### Crystals that contain aluminium compared by formation energy and volume per atom

Using PBEsol in Quantum ESPRESSO 7.5, we computed the formation energy and volume per atom of 15 crystals that contain aluminium. The table summarizes what came out.

```
crystal        structure  formation energy (eV/atom)  volume per atom (Å³)
V3Al2WC2            P3m1                      −0.464                 12.05
TiAl4Co6Mo        I4/mmm                      −0.433                 11.65
InAlN2             P-6m2                      −0.405                 12.60
ScHfV2Al4Sb4        C222                      −0.196                 18.50
Al3Ni2              R-3m                      −0.340                 13.32
Sc3Zn2AlO8          R-3m                      −2.889                 11.17
AlCuSO               R3m                      −1.077                 12.25
TiNbAl2          Heusler                      −0.149                 16.05
TiTa2Al8Mo          Imm2                      −0.259                 15.47
Al2CdS2O2           Imma                      −1.570                 14.20
TiAlCoCu            Pmm2                      −0.212                 12.75
Al3Ir         Cu3Au type                      −0.468                 14.19
Al2W2SO7            Imm2                      −2.083                 11.09
AlIn3N4           P6_3mc                      −0.384                 14.08
AlMoN2             P-3m1                      −0.869                  9.10
```

The largest volume per atom in the table belongs to ScHfV2Al4Sb4, and the smallest volume per atom belongs to AlMoN2. The table shows a positive tendency between volume per atom and formation energy. A larger volume per atom mostly comes with a higher formation energy. A counterexample: Al2CdS2O2 (volume per atom 14.20 Å³, formation energy −1.570 eV/atom) and TiAl4Co6Mo (volume per atom 11.65 Å³, formation energy −0.433 eV/atom). The volume per atom of Al2CdS2O2 is larger, yet its formation energy is lower. Compare Al2CdS2O2 (volume per atom 14.20 Å³) with AlIn3N4 (volume per atom 14.08 Å³). The volume per atom is nearly the same, yet the formation energy is −1.570 eV/atom in one case and −0.384 eV/atom in the other.